Using GPAW, the effective hole mass and band gap of the 7 crystals of space group I-4 collected in this table were computed with PBEsol+D3(BJ). The geometries used here come from an earlier relaxation with r2SCAN. Unlike the other columns, the mean atomic mass comes from the formula alone, not from the calculations.

```
crystal     hole mass (mₑ)  band gap (eV)  mean atomic mass (u)
AlInCu2Te4            0.14            0.5                    97
AlInAg2Te4            0.18            0.5                   108
BeCd4Se5              0.21            0.9                    85
In2CdSe4              0.26            0.9                    94
Zn4BeSe5              0.26            1.7                    67
Li2AlInTe4            0.43            1.8                    83
Mg4BeSe5              0.44            2.5                    50
```

On average, crystals that contain indium (4 of them) show a band gap of 0.9 eV, and the others one of 1.7 eV. There is a general tendency for the band gap to be larger where the effective hole mass is larger.

In general, PBEsol+D3(BJ) yields band gaps smaller than the measured ones.